**Comparison of point defects in crystals that contain magnesium by calculated outward shift of the neighbours and maximum shift of a host atom**

The table collects the calculated outward shift of the neighbours and maximum shift of a host atom of 19 point defects in crystals that contain magnesium, obtained with MACE-MPA-0 as implemented in MACE 0.3.16.

| crystal | crystal structure | defect | mean outward shift of neighbours (Å) | max. shift of a host atom (Å) |
|---|---|---|---|---|
| MgZnSe2 | P3m1 | Mg vacancy, cell of 35 atoms | -0.2 | 0.185 |
| MgIn4CdO8 | F-43m | O vacancy (next to 1 Cd and 3 In), cell of 27 atoms | -0.1 | 0.553 |
| MgAlInO4 | R3m | O vacancy (next to 3 Al), cell of 27 atoms | -0.1 | 0.083 |
| MgZn2O3 | Cm | O vacancy (site 2 of 6), cell of 23 atoms | -0.1 | 0.791 |
| MgGa2O4 | R3m | O vacancy (site 2 of 4), cell of 27 atoms | -0.1 | 0.707 |
| MgCuP | Pnma | Cu vacancy, cell of 23 atoms | 0.0 | 0.146 |
| Mg2Zn4Te5Se | P3m1 | Te vacancy (site 4 of 5), cell of 35 atoms | 0.0 | 1.186 |
| Mg2Zn3O5 | I-4m2 | Mg-on-Zn antisite (site 1 of 2), cell of 50 atoms | 0.0 | 0.029 |
| Mg3Mn2O5 | C2/m | Mn-on-Mg antisite (site 1 of 2), cell of 30 atoms | 0.1 | 0.078 |
| Mg2ZnO3 | P-3m1 | Zn vacancy, cell of 23 atoms | 0.1 | 0.088 |
| LiMgVO4 | Cmcm | Li vacancy, cell of 27 atoms | 0.1 | 0.109 |
| MgF2 | P4_2/mnm | Mg vacancy, −2.4% biaxial strain in the (001) plane, cell of 23 atoms | 0.1 | 0.117 |
| MgZnSn2O6 | R3 | Zn vacancy, cell of 39 atoms | 0.1 | 0.119 |
| MgZnGe2O6 | R3 | Zn-on-Ge antisite (site 1 of 2), cell of 40 atoms | 0.1 | 0.189 |
| MgZn3HgS5 | R3m | Zn vacancy (site 2 of 3), cell of 29 atoms | 0.1 | 0.251 |
| MgZnO2 | P3m1 | Zn vacancy, −4.5% biaxial strain in the (0001) plane, cell of 35 atoms | 0.1 | 0.339 |
| Sr2Li2Mg2O5 | P-3m1 | Sr vacancy, cell of 32 atoms | 0.2 | 0.192 |
| Mg3Zn2CdO6 | Cm | Cd-on-Zn antisite (site 1 of 2), cell of 36 atoms | 0.2 | 0.190 |
| Mg3BN3 | P4/mmm | B vacancy, cell of 55 atoms | 0.4 | 0.360 |

For the crystals considered here, maximum shift of a host atom and outward shift of the neighbours vary largely independently of each other. The largest maximum shift of a host atom in the table is found for the Te vacancy in Mg2Zn4Te5Se (1.186 Å), and the smallest maximum shift of a host atom for the Mg-on-Zn antisite in Mg2Zn3O5 (0.029 Å).